Calculated net spin moment per atom, c-axis product of resistivity and mean free path and volume per atom for crystals that contain iron

For 15 crystals that contain iron, net spin moment per atom, c-axis product of resistivity and mean free path and volume per atom were calculated with PBE using VASP 6.6.1. The results are given below. The mean atomic mass follows from the chemical formula and is therefore not an output of the calculations.

| crystal | net moment per atom (μB) | c-axis product of resistivity and mean free path (×10⁻¹⁶ Ω m²) | mean atomic mass (u) | volume per atom (Å³) |
|---|---|---|---|---|
| FeNi2Pt (P3m1) | 1.09 | 17.348 | 92 | 12.655 |
| FePdPt (P3m1) | 1.22 | 13.217 | 119 | 14.540 |
| FeSb (NiAs type) | 0.63 | 12.392 | 89 | 17.499 |
| FeNi (P3m1) | 1.60 | 11.953 | 57 | 11.336 |
| Fe3Pd (P-6m2) | 2.11 | 11.659 | 68 | 13.031 |
| FeCoPd (I4mm) | 1.63 | 11.063 | 74 | 12.953 |
| FeCo2Ni (P4mm) | 1.63 | 10.556 | 58 | 11.111 |
| CrFe2Ni (P4mm) | 1.16 | 10.440 | 56 | 11.308 |
| FeCo2Ni (P3m1) | 1.58 | 9.453 | 58 | 11.058 |
| Fe2CoNi (P-6m2) | 1.79 | 8.651 | 57 | 11.279 |
| FeCo2Ni (R-3m) | 1.60 | 7.540 | 58 | 11.101 |
| FeNi3 (I4/mmm) | 1.14 | 6.866 | 58 | 11.095 |
| FeCu (I4_1/amd) | 1.22 | 6.248 | 60 | 11.819 |
| FeCo2Ni (P4/mmm) | 1.63 | 6.119 | 58 | 11.082 |
| FeCo3 (P-3m1) | 1.81 | 5.971 | 58 | 11.072 |

The data show a tendency for a larger volume per atom to go with a larger c-axis product of resistivity and mean free path. The tendency does not hold for FeCu compared with FeCo2Ni (P4mm). Although the volume per atom of FeCu is larger (11.819 Å³ against 11.111 Å³), its c-axis product of resistivity and mean free path, 6.248 ×10⁻¹⁶ Ω m², is smaller than the 10.556 ×10⁻¹⁶ Ω m² of FeCo2Ni (P4mm). The 7 crystals that contain cobalt have a mean c-axis product of resistivity and mean free path of 8.479 ×10⁻¹⁶ Ω m². The others have a mean of 11.265 ×10⁻¹⁶ Ω m². The largest c-axis product of resistivity and mean free path in the table belongs to FeNi2Pt (17.348 ×10⁻¹⁶ Ω m²), the smallest to FeCo3 (5.971 ×10⁻¹⁶ Ω m²). The volume per atom is almost equal for FeCo2Ni (P4mm) (11.111 Å³) and FeCo3 (11.072 Å³). The c-axis product of resistivity and mean free path, however, differs clearly: 10.556 ×10⁻¹⁶ Ω m² against 5.971 ×10⁻¹⁶ Ω m².